# Calculated formation energy, electron mean free path at 300 K and phonon-limited resistivity at 300 K: crystals of two elements

Calculated formation energy, electron mean free path at 300 K and phonon-limited resistivity at 300 K of 12 crystals of two elements are given below. Method: r2SCAN. Program: unnamed code.

| crystal | formation energy (eV/atom) | electron mean free path at 300 K (nm) | resistivity from phonons at 300 K (μΩ cm) |
|---|---|---|---|
| TiN (rock salt) | −1.9514 | 4 | 17 |
| ZnPt3 (Cu3Au type) | −0.3626 | 5 | 15 |
| Ti3Pd (Pm-3n) | −0.3491 | 2 | 82 |
| Nb4Al3 (P6/mmm) | −0.3407 | 2 | 50 |
| TiCu (P4/nmm) | −0.1510 | 6 | 19 |
| Nb5Mo3 (P4/mmm) | −0.1152 | 10 | 7 |
| AuSn (P2_1/m) | −0.1002 | 7 | 13 |
| Cu7Pd (Fm-3m) | −0.0464 | 44 | 2 |
| TiW3 (P4/mmm) | −0.0249 | 11 | 7 |
| Ag3Pt (Cu3Au type) | −0.0193 | 43 | 3 |
| NiH (rock salt) | −0.0084 | 15 | 5 |
| SnSb (rock salt) | 0.0276 | 10 | 11 |

Formation energy ranges from −1.9514 eV/atom for TiN to 0.0276 eV/atom for SnSb. As a tendency, electron mean free path at 300 K is longer in crystals whose formation energy is higher. One exception: SnSb, with formation energy 0.0276 eV/atom, has an electron mean free path at 300 K of 10 nm, while Cu7Pd, with formation energy −0.0464 eV/atom, has 44 nm. So SnSb has the higher formation energy but its electron mean free path at 300 K is shorter. Likewise, Nb4Al3 has a higher formation energy than ZnPt3 (−0.3407 eV/atom against −0.3626 eV/atom) and still a shorter electron mean free path at 300 K (2 nm against 5 nm). The mean formation energy is −0.6191 eV/atom among the 4 crystals that contain titanium and −0.1206 eV/atom among the others.